For 7 point defects in crystals that contain phosphorus, the maximum shift of a host atom and outward shift of the neighbours were calculated with PBEsol in the unnamed code and collected in the table below.

| crystal | crystal structure | defect | max. shift of a host atom (Å) | mean outward shift of neighbours (Å) |
|---|---|---|---|---|
| TaNbP2 | Cm | P vacancy (site 6 of 6), cell of 35 atoms | 0.0 | 0.00 |
| GaP | zinc blende | Ga-on-P antisite, cell of 32 atoms | 0.1 | 0.06 |
| Cr2WP3 | P-6m2 | W-on-Cr antisite, cell of 24 atoms | 0.1 | 0.07 |
| GaIn4P5 | R3m | In-on-P antisite (site 1 of 5), cell of 30 atoms | 0.2 | 0.17 |
| AlGaPN | Pmn2_1 | Ga-on-P antisite, cell of 32 atoms | 0.3 | 0.08 |
| B6PN5 | P31m | B vacancy (next to 3 N), cell of 35 atoms | 0.4 | 0.30 |
| Al3SbAsP | Cm | Al vacancy (next to 1 As, 1 P and 2 Sb), cell of 53 atoms | 0.5 | -0.25 |

The largest outward shift of the neighbours in the table belonged to the B vacancy in B6PN5 (0.30 Å), the smallest to the Al vacancy in Al3SbAsP (-0.25 Å). Knowing the outward shift of the neighbours of a crystal here gave no clear indication of its maximum shift of a host atom.